Listed are 8 sheets that contain sulfur with their band gap and electron affinity, as calculated by LDA in SIESTA 5.4.2. Prior to these calculations, the structures had been relaxed with PBE+D3(BJ).

```
crystal                     form  band gap (eV)  electron affinity (eV)
Ta2S5               single layer          0.184                     5.9
ZrS2                    2 layers          0.857                     5.6
SnS2                single layer          1.396                     5.5
InS                     4 layers          0.914                     5.1
NbS2Cl2             single layer          1.566                     4.2
Al2SeS    turned 180°, Se over S          1.686                     4.1
Ga8Se7S             single layer          2.009                     4.1
NbSeSBr2                2 layers          1.313                     3.9
```

Crystals with a larger electron affinity tend to have a smaller band gap, though not without exceptions. The tendency does not hold for NbS2Cl2 compared with NbSeSBr2. With electron affinity values of 4.2 eV and 3.9 eV, their band gaps are 1.566 eV and 1.313 eV, so the band gap of NbS2Cl2 is larger. Values of the electron affinity range from 3.9 eV for NbSeSBr2 to 5.9 eV for Ta2S5. Averaged over the 3 crystals that contain selenium, the electron affinity is 4.0 eV. For the remaining crystals the average is 5.3 eV.